We calculated the minimum optical phonon frequency, Poisson's ratio and bulk modulus of 6 crystals of space group R3 that contain oxygen with PBE, running the calculations in the unnamed code. The table gathers the results.

\begin{tabular}{lrrr}
\hline
crystal & min. optical phonon at Γ (cm⁻¹) & Poisson's ratio & bulk modulus (GPa) \\
\hline
LaScAlBiO6 & 82.4 & 0.352 & 141.3 \\
Zn2SiSnO6 & 90.0 & 0.373 & 123.1 \\
NiSbO3 & 111.7 & 0.332 & 144.4 \\
Al3BiO6 & 125.3 & 0.285 & 172.1 \\
LaAl3O6 & 142.1 & 0.273 & 180.0 \\
Mg2HfSiO6 & 174.7 & 0.257 & 152.2 \\
\hline
\end{tabular}

Start by finding the ends of the range. LaAl3O6 has the highest bulk modulus in the table, 180.0 GPa, and Zn2SiSnO6 has the lowest bulk modulus, 123.1 GPa. In this table, Poisson's ratio and bulk modulus tend to pull against each other, with a higher Poisson's ratio in most cases pairing with a lower bulk modulus. The trend breaks for Al3BiO6 and Mg2HfSiO6: Al3BiO6 has a higher Poisson's ratio (0.285, against 0.257 for Mg2HfSiO6), but the bulk modulus of Al3BiO6 is higher, at 172.1 GPa against 152.2 GPa. If we take only the crystals that contain aluminium, there are 3 of them, and their mean bulk modulus is 164.5 GPa. The remaining ones come to 139.9 GPa.